**Calculated bulk modulus and mean nearest-neighbour distance of crystals that contain germanium**

Listed below are the bulk modulus and mean nearest-neighbour distance of 10 crystals that contain germanium, as calculated with rev-vdW-DF2 using VASP.

| crystal | structure | bulk modulus (GPa) | mean nearest-neighbour distance (Å) |
|---|---|---|---|
| Ge2TeSe | P4/mmm | 54.01 | 2.913 |
| GeS | rock salt | 66.03 | 2.705 |
| GeSe2 | CdI2 type | 34.99 | 2.590 |
| GeSe | P6_3mc | 30.85 | 2.577 |
| Ge7Pb | Amm2 | 52.03 | 2.535 |
| GeSnS2 | Pmc2_1 | 33.47 | 2.499 |
| GeSeS | P3m1 | 37.14 | 2.494 |
| CoGe | P2_13 | 161.19 | 2.380 |
| SiGe3S8 | I-42m | 33.23 | 2.216 |
| GeSnO2 | P4mm | 43.69 | 2.136 |

With 161.19 GPa, CoGe has the highest bulk modulus of all crystals in the table, whereas the bulk modulus of GeSe is lowest, at 30.85 GPa. The mean nearest-neighbour distance does not follow the bulk modulus in any clear way for these crystals.